### Calculated Poisson's ratio and Young's modulus for crystals that contain titanium

With rigid-ion Morse in LAMMPS 22 Jul 2025, the Poisson's ratio and Young's modulus were calculated for 12 crystals that contain titanium. The results are listed in the table.

```
crystal      structure  Poisson's ratio  Young's modulus (GPa)
Sc2Ti2O7         Fd-3m           0.3110                  208.6
ZrTiCo2O6           R3           0.3113                  165.6
Zr4TiSn3O16       Pmm2           0.2942                  296.9
BaZrTi2O7         Imma           0.2657                  227.8
Ba2SrTi3O9        Cmmm           0.2700                  226.9
ZrTiSiSnO8         P-1           0.2909                  315.5
Zr2TiSi3O12         P2           0.3274                   42.6
BaSrTiSnO6        Pmmm           0.2609                  229.2
ZrTiO4           I-4m2           0.3251                  203.5
Ti2GeSnO8          P-1           0.2611                  339.2
Zr2TiSiO8         Cmm2           0.2811                  336.1
BaSrTiSnO6    P4_2/mmc           0.2650                  225.5
```

Crystals with a higher Poisson's ratio mostly have a lower Young's modulus. This is a tendency, not a strict rule. Against this tendency, the Young's modulus of Zr4TiSn3O16 (296.9 GPa) is higher than that of BaSrTiSnO6 (P4_2/mmc) (225.5 GPa), although Zr4TiSn3O16 has a higher Poisson's ratio (0.2942 against 0.2650). The Young's modulus ranges from 42.6 GPa for Zr2TiSi3O12 to 339.2 GPa for Ti2GeSnO8. Compare Zr2TiSi3O12 and ZrTiO4. Their Poisson's ratio is close (0.3274, 0.3251). Their Young's modulus clearly differs (42.6 GPa, 203.5 GPa). Whether each of these crystals can actually be made is not shown by such calculations. Some are known only on paper.